For 10 crystals of space group P4/mmm, we calculated the bulk modulus and Young's modulus with MACE-MPA-0, using MACE, and the results are collected in the table below. No calculation is needed for the mean atomic mass, which follows from the formula of each crystal.

```
crystal	bulk modulus (GPa)	Young's modulus (GPa)	mean atomic mass (u)
CsBaI2Cl	12	14	111.9
ZnCdO2	146	141	52.4
Ba3HfPb2O9	118	165	76.6
CuIr	217	179	127.9
Sr2HfRuO6	163	202	55.1
RbLaHf2O6	171	238	67.7
Fe8Co7Ni	203	257	57.4
SrTiAl2O6	184	263	28.5
GeSiC2	186	329	31.2
CoRu7	301	469	95.8
```

Among these crystals, CoRu7 has the highest bulk modulus at 301 GPa, while CsBaI2Cl has the lowest at 12 GPa. As a rule, though not without exceptions, a higher bulk modulus goes along with a higher Young's modulus in this set. An exception is CuIr: its bulk modulus is higher than that of SrTiAl2O6 (217 GPa against 184 GPa), yet its Young's modulus is lower (179 GPa against 263 GPa).